# Crystals that contain manganese and their density and mean nearest-neighbour distance

We use MACE with MACE-MPA-0 to calculate the density and mean nearest-neighbour distance of 9 crystals that contain manganese. The table shows the results. The column for mean atomic mass needs no calculation, since the formula alone determines it.

| crystal | density (g/cm³) | mean nearest-neighbour distance (Å) | mean atomic mass (u) |
|---|---|---|---|
| MnBi (NiAs type) | 9.677 | 2.8519 | 132 |
| MnPd3 (Cu3Au type) | 10.089 | 2.7924 | 94 |
| KMnP (P4/nmm) | 2.688 | 2.6072 | 42 |
| LiMnAs (P4/nmm) | 5.077 | 2.5168 | 46 |
| MnZnSe2 (R3m) | 4.636 | 2.5111 | 70 |
| Sr2MnGeO6 (P-3m1) | 5.080 | 2.0960 | 40 |
| Mn3GeC (Pm-3m) | 7.186 | 2.0915 | 50 |
| LiMnF3 (Pccn) | 3.194 | 2.0050 | 24 |
| TiMn3O6 (R3) | 4.637 | 1.9684 | 31 |

Of all the crystals here, MnBi shows the largest mean nearest-neighbour distance, at 2.8519 Å, while TiMn3O6 shows the smallest mean nearest-neighbour distance, at 1.9684 Å. Crystals with a larger mean nearest-neighbour distance tend to have a higher mean atomic mass as well. The trend breaks for KMnP and MnZnSe2. Although the mean nearest-neighbour distance of KMnP is larger (2.6072 Å, compared with 2.5111 Å for MnZnSe2), the mean atomic mass of KMnP is lower (42 u, compared with 70 u).